**Crystals that contain tellurium: calculated band gaps**

This table holds the band gaps that I calculated for 7 crystals that contain tellurium. The calculations were done with LAK in VASP. I took the crystal structures from a previous relaxation with PBE. The column with the mean atomic mass comes from the formulas, not from the calculations.

```
crystal             mean atomic mass (u)  band gap (eV)
Hg3Te2S (I-4m2)                      148            0.0
ZnCd3HgTe5 (R3m)                     124            0.7
CsInTeSe (Pmm2)                      114            0.3
Cd4Te2SeS (R3m)                      102            0.6
AlGaCu2Te4 (I-4)                      92            1.0
Ag2As2Te3S3 (Cm)                      84            0.0
Zn3Cd3Te2C2 (Cmm2)                    81            0.0
```

In this table, knowing the mean atomic mass of a crystal tells me little about its band gap.